# A table of minimum direct gaps for crystals of space group P6_3/mmc

Take 7 crystals of space group P6_3/mmc. Their minimum direct gaps were worked out with LDA in Quantum ESPRESSO, and that is what the table shows. The geometries used here come from an earlier relaxation with rVV10. We didn't calculate the mean atomic mass. You can read it off the chemical formula.

| crystal | mean atomic mass (u) | minimum direct gap (eV) |
|---|---|---|
| MoS2 | 53.36 | 1.5 |
| WO2 | 71.95 | 1.4 |
| WS2 | 82.65 | 1.7 |
| MoSe2 | 84.63 | 1.3 |
| WSe2 | 113.93 | 1.4 |
| MoTe2 | 117.05 | 0.9 |
| WTe2 | 146.35 | 0.9 |

Take MoS2 1.5 eV, MoSe2 1.3 eV, MoTe2 0.9 eV: only one element changes, down its group, and the minimum direct gap drops steadily along the way. Looking across the table, a higher mean atomic mass tends to come with a smaller minimum direct gap. Compare WS2 with MoS2. The mean atomic mass is higher for WS2 (82.65 u against 53.36 u), but the minimum direct gap of WS2 is larger (1.7 eV against 1.5 eV).